This table gives calculated values of the Poisson's ratio, bulk modulus and shear modulus for 15 crystals of space group P3m1, obtained with rVV10 in the unnamed code. Unlike the calculated properties, the mean atomic mass requires nothing beyond the formula.

| crystal | Poisson's ratio | bulk modulus (GPa) | mean atomic mass (u) | shear modulus (GPa) |
|---|---|---|---|---|
| ZnGe2SnO5 | 0.3774 | 51 | 45.5 | 13.6 |
| Ga3InS4 | 0.2582 | 34 | 56.5 | 19.6 |
| Sn4SeS7 | 0.2638 | 36 | 64.9 | 20.2 |
| Ga3InSe4 | 0.2653 | 30 | 80.0 | 16.8 |
| WMoSe2S2 | 0.2365 | 55 | 83.6 | 35.0 |
| ScGeSnSbSe5 | 0.2682 | 45 | 83.7 | 24.6 |
| In4TeSeS2 | 0.2885 | 29 | 91.2 | 14.1 |
| PbCl2 | 0.3361 | 21 | 92.7 | 7.7 |
| Ga3InTe4 | 0.2619 | 26 | 104.3 | 14.6 |
| ScGe2SbTe5 | 0.2785 | 42 | 105.6 | 21.7 |
| AsTeI | 0.2643 | 29 | 109.8 | 16.0 |
| PbBr2 | 0.3230 | 19 | 122.3 | 7.5 |
| Pb3I5Br | 0.3182 | 17 | 148.4 | 7.2 |
| Bi5SbTe3Se3 | 0.2647 | 37 | 148.9 | 20.7 |
| PbI2 | 0.3073 | 17 | 153.7 | 7.7 |

There is a general tendency for the shear modulus to be higher where the bulk modulus is higher. Compare ZnGe2SnO5 (bulk modulus 51 GPa, shear modulus 13.6 GPa) with Ga3InS4 (bulk modulus 34 GPa, shear modulus 19.6 GPa). The bulk modulus is higher for ZnGe2SnO5, but the shear modulus is lower, contrary to the tendency. Averaged over the 4 crystals that contain lead, the shear modulus is 7.5 GPa, compared with 19.7 GPa for the rest.